Crystals of space group R3: transverse speed of sound and density

This screening covers 10 crystals of space group R3. For each crystal, the transverse speed of sound and density were computed at the PBEsol level using the unnamed code.

| crystal | transverse speed of sound (km/s) | density (g/cm³) |
|---|---|---|
| MgSc2HfO6 | 3.781 | 5.62 |
| Mg2HfTiO6 | 3.779 | 5.71 |
| Ru4Si3C | 3.529 | 8.42 |
| Sr2CaGa3Sn3H3 | 2.529 | 5.24 |
| NaHf2BiO6 | 2.852 | 8.55 |
| Mg2HfGeSe6 | 1.927 | 5.56 |
| LiTa2AgSe6 | 1.595 | 7.23 |
| Zn4Si3GeO12 | 4.790 | 5.83 |
| LaScFeBiO6 | 2.851 | 7.09 |
| TaWMoAs3 | 3.109 | 11.69 |

Within this set, the density does not follow the transverse speed of sound in any evident way. Of the crystals listed, 5 contain oxygen. These have a mean transverse speed of sound of 3.611 km/s, compared with 2.538 km/s for the remainder.